Each of the 13 films that contain gadolinium in the table was calculated with PBEsol in VASP, and the columns give the resulting surface energy, ionisation energy, electron affinity and net spin moment per atom.

```
crystal         crystal structure    film  surface energy (J/m²)  ionisation energy (eV)  electron affinity (eV)  net moment per atom (μB)
GdY2N3(11-20)               P-3m1   6.9 Å                   2.07                   2.601                    1.92                     1.167
GdN(110)                rock salt   7.0 Å                   1.85                   2.174                    1.93                     3.500
Gd2SeO2(10-11)              P-3m1  12.0 Å                   1.50                   1.949                    1.88                     2.800
GdScO3(001)                  Pnma  10.9 Å                   1.39                   5.584                    2.72                     1.400
Gd2O3(11-20)                P-3m1   7.4 Å                   1.35                   4.065                    1.72                     2.800
KGdO2(11-20)                 R-3m   5.2 Å                   1.22                   3.068                    1.62                     1.750
LaGdO3(11-20)                P3m1   7.6 Å                   1.15                   4.068                    1.39                     1.400
GdNbO4(101)                I4_1/a  14.2 Å                   1.05                   5.417                    2.48                     1.167
NaGdSeS(11-20)                R3m   4.1 Å                   0.66                   5.328                    3.45                     1.750
RbGdSe2(11-20)               R-3m   6.3 Å                   0.64                   4.011                    3.16                     1.750
KGdS2(11-20)                 R-3m   4.0 Å                   0.59                   5.064                    2.94                     1.750
RbGdS2(11-20)                R-3m   4.1 Å                   0.52                   4.966                    2.84                     1.750
GdCl3(0001)                P6_3/m   4.0 Å                   0.09                   8.148                    5.33                     1.750
```

The highest surface energy in the table belongs to GdY2N3(11-20) (2.07 J/m²), the lowest to GdCl3(0001) (0.09 J/m²). Most crystals with a higher surface energy show a smaller electron affinity, although the pattern is not strict. GdN(110) has a higher surface energy than LaGdO3(11-20) (1.85 J/m² against 1.15 J/m²), yet its electron affinity is larger: 1.93 eV against 1.39 eV. GdY2N3(11-20) and KGdO2(11-20) also break the tendency: GdY2N3(11-20) has the higher surface energy, 2.07 J/m² compared with 1.22 J/m², while its electron affinity of 1.92 eV is larger than the 1.62 eV of KGdO2(11-20).